## Reading a table of crystals that contain nitrogen: minimum direct gaps

Consider the following 12 crystals that contain nitrogen. Their minimum direct gaps were calculated using GPAW 26.7.0 at the HSE06@PBE level, and the results are given in the table. The crystal structures had been relaxed beforehand with rev-vdW-DF2. The mean atomic mass column is obtained from the formula alone, not from the computed results.

| crystal | minimum direct gap (eV) | mean atomic mass (u) |
|---|---|---|
| AlBN2 (P-3m1) | 3.446 | 16.45 |
| AlB3PN3 (Imm2) | 3.056 | 16.55 |
| AlB5P2N4 (Cm) | 2.227 | 16.58 |
| AlB5P3N3 (P-6m2) | 0.934 | 18.00 |
| AlB3P2N2 (P3m1) | 1.070 | 18.67 |
| B8SbN7 (Fmm2) | 2.188 | 19.14 |
| GaB5P2N4 (Cm) | 2.427 | 20.15 |
| AlN (P6_3/mmc) | 3.840 | 20.49 |
| GaB5P3N3 (P-6m2) | 0.973 | 21.56 |
| GaB3P2N2 (P3m1) | 1.075 | 24.01 |
| InB2N3 (R-3c) | 3.295 | 29.74 |
| GaN (P6_3/mmc) | 2.826 | 41.87 |

The minimum direct gap is largest for AlN (3.840 eV) and smallest for AlB5P3N3 (0.934 eV). No clear tendency links the mean atomic masses to the minimum direct gaps of these crystals. If we group together the 7 crystals that contain phosphorus, their minimum direct gaps average 1.680 eV. The other crystals average 3.119 eV. Compare AlBN2 and AlB5P2N4. Their mean atomic masses are nearly equal (16.45 u and 16.58 u), whereas the minimum direct gap is 3.446 eV for the one and 2.227 eV for the other.